The table below lists the distance to the site's neighbours and change in volume per atom of 17 point defects in crystals that contain sulfur, as calculated with PBEsol in VASP.

| crystal | crystal structure | defect | mean distance to neighbours (Å) | change in volume (%) |
|---|---|---|---|---|
| CuCSN | R3m | 25% Co | 1.838 | −3.18 |
| NbSF2 | P4/mmm | 12.5% Ta | 2.004 | 0.06 |
| Co2NiS4 | spinel | Fe-doped, cell of 28 atoms | 2.083 | −0.33 |
| MgHg2Te2S | P3m1 | V-doped, cell of 24 atoms | 2.212 | −0.14 |
| CdZnS2 | P3m1 | 5.56% As | 2.419 | 0.78 |
| NaCrS2 | R-3m | 25% P | 2.430 | −0.49 |
| Zn3Hg2Te3S2 | R3m | Cu-doped, cell of 30 atoms | 2.514 | −1.28 |
| MgCd5Se4S2 | P3m1 | 20% Ga | 2.531 | −1.15 |
| SnSeS | C2 | Ti-doped, cell of 24 atoms | 2.553 | −1.87 |
| NiS | NiAs type | 16.7% Au | 2.567 | 7.68 |
| Hg8Se3S5 | P3m1 | 20% As | 2.594 | 0.78 |
| Zn2SeS | P3m1 | 25% Sb | 2.614 | 2.12 |
| ZnGa2S4 | I-4 | Sb-doped, cell of 35 atoms | 2.676 | 4.42 |
| CdHgS2 | Cm | 25% Bi | 2.742 | 2.18 |
| HfSnSe2S2 | Cm | 12.5% Cl | 2.756 | 1.00 |
| MgCdS2 | R3m | Br-doped, cell of 28 atoms | 2.801 | 3.31 |
| Zr2SN2 | P6_3/mmc | Cl-doped, cell of 30 atoms | 2.990 | 0.96 |

The distance to the site's neighbours is largest for Cl-doped Zr2SN2, which reaches 2.990 Å, and smallest for CuCSN with 25% Co, which has 1.838 Å. On the whole, crystals with a larger change in volume per atom also have a larger distance to the site's neighbours. Consider, as a counterexample, NbSF2 with 12.5% Ta and Ti-doped SnSeS. The change in volume per atom is 0.06 % for NbSF2 with 12.5% Ta and −1.87 % for Ti-doped SnSeS, whereas the distance to the site's neighbours is 2.004 Å and 2.553 Å, so the distance to the site's neighbours of NbSF2 with 12.5% Ta is smaller despite its larger change in volume per atom.